## Net spin moment per atom, density and band gap of crystals that contain oxygen

Below are 7 crystals that contain oxygen with their net spin moment per atom, density and band gap. The values come from PBE calculations run in Quantum ESPRESSO 7.5. Unlike the other columns, the mean atomic mass needs no calculation. The formula fixes it.

| crystal | structure | net moment per atom (μB) | mean atomic mass (u) | density (g/cm³) | band gap (eV) |
|---|---|---|---|---|---|
| FeNi2SbO6 | R3 | 0.5 | 39.1 | 6.214 | 0.000 |
| Sr2MnFeO6 | Fm-3m | 0.7 | 38.2 | 5.527 | 0.000 |
| BaCaMn2O6 | P4/mmm | 0.6 | 38.3 | 5.525 | 0.000 |
| Sr2VO4 | I4/mmm | 0.1 | 41.5 | 5.161 | 0.000 |
| MgCu3O4 | P-43m | 0.3 | 34.9 | 4.885 | 0.000 |
| LiMnPO4 | Fdd2 | 0.7 | 22.4 | 3.366 | 1.927 |
| Li8CoO6 | P6_3cm | 0.3 | 14.0 | 2.459 | 0.626 |

As a rule here, the density is lower in crystals whose band gap is larger. LiMnPO4 and Li8CoO6 go against this. Although LiMnPO4 has the larger band gap of the two (1.927 eV and 0.626 eV), its density of 3.366 g/cm³ is higher than the 2.459 g/cm³ of Li8CoO6.